What follows is a set of 6 crystals of space group R3m, with the band gap, formation energy, maximum zone-centre phonon frequency without LO shift and minimum optical phonon frequency of each worked out by calculation with PBEsol in VASP 6.6.1.

```
crystal     band gap (eV)  formation energy (eV/atom)  max. phonon at Γ, no LO shift (cm⁻¹)  min. optical phonon at Γ (cm⁻¹)
AlN                   3.7                      -1.506                                844.63                            136.5
SbAs                  0.0                      -0.012                                170.65                            117.0
CuSbSeO               0.3                      -0.476                                281.48                             41.7
Sn2AsP                0.4                       0.056                                363.00                             38.4
AlGaIn3As5            0.0                      -0.241                                353.79                             33.3
In5SbP4               0.0                      -0.141                                319.25                             26.8
```

A mean band gap of 0.1 eV for the 3 crystals that contain antimony compares with 1.4 eV for all the others. A larger band gap tends to go with a higher maximum zone-centre phonon frequency without LO shift in this table. The trend is not without exceptions. The band gap of CuSbSeO is larger than that of AlGaIn3As5, 0.3 eV compared with 0.0 eV, but the maximum zone-centre phonon frequency without LO shift of CuSbSeO is lower: 281.48 cm⁻¹ against 353.79 cm⁻¹.